**Computed minimum direct gap, density and volume per atom for crystals of three elements**

Below are 11 crystals of three elements. Their minimum direct gap, density and volume per atom were calculated with PBEsol. The program was Quantum ESPRESSO 7.5.

| crystal | structure | minimum direct gap (eV) | density (g/cm³) | volume per atom (Å³) |
|---|---|---|---|---|
| CsPbCl3 | Amm2 | 2.074 | 4.32 | 34.3 |
| KNaSe | Pnma | 2.069 | 2.85 | 27.4 |
| Zn3HgSe4 | Pm | 0.402 | 6.21 | 23.8 |
| TiIrSb | half-Heusler | 1.730 | 10.56 | 19.0 |
| TiSiO4 | P2_1 | 3.745 | 2.21 | 17.5 |
| Y5AlN6 | P-6m2 | 1.060 | 4.86 | 15.8 |
| SrSb2O6 | P-31m | 3.233 | 5.40 | 14.6 |
| ZnSnN2 | Pna2_1 | 0.168 | 6.57 | 13.4 |
| In2BN3 | P3m1 | 0.328 | 6.42 | 12.2 |
| ScGa5N6 | P-4m2 | 1.927 | 5.58 | 11.8 |
| Si3Ge3N8 | Imm2 | 2.094 | 5.39 | 9.1 |

The density and the minimum direct gap tend to move in opposite directions. There may be exceptions. An exception is SrSb2O6. Its density of 5.40 g/cm³ is higher than the 2.85 g/cm³ of KNaSe. Its minimum direct gap of 3.233 eV is larger than the 2.069 eV of KNaSe.